In the table that follows, 10 crystals that contain germanium are listed together with their formation energies. These values were not measured but calculated, with r2SCAN in GPAW 26.7.0. The column with the mean atomic mass did not come from the calculations but from the formulas.

```
crystal    structure  formation energy (eV/atom)  mean atomic mass (u)
GePb3C2         P3m1                      1.1023                 119.7
GePb2C         P-4m2                      0.9404                 124.8
Ge3Sn4C        P-43m                      0.3525                  88.1
Si7GeSn4          Cm                      0.1760                  62.0
Si3GeSnC5     C222_1                      0.0793                  33.6
GeSn            Pmna                      0.0685                  95.7
SiGe4Sn        I-4m2                      0.0541                  72.9
Si7Ge9          P3m1                      0.0218                  53.1
Mg4SiGe       P4/nmm                     -0.2743                  33.0
GeO2        P4_12_12                     -1.7145                  34.9
```

The highest formation energy in the table was that of GePb3C2, 1.1023 eV/atom, and the lowest was that of GeO2, -1.7145 eV/atom. Where the formation energy was higher, the mean atomic mass was mostly higher too. One exception was Si7GeSn4: its formation energy was higher than that of GeSn (0.1760 eV/atom against 0.0685 eV/atom), yet its mean atomic mass, 62.0 u, was lower than the 95.7 u of GeSn.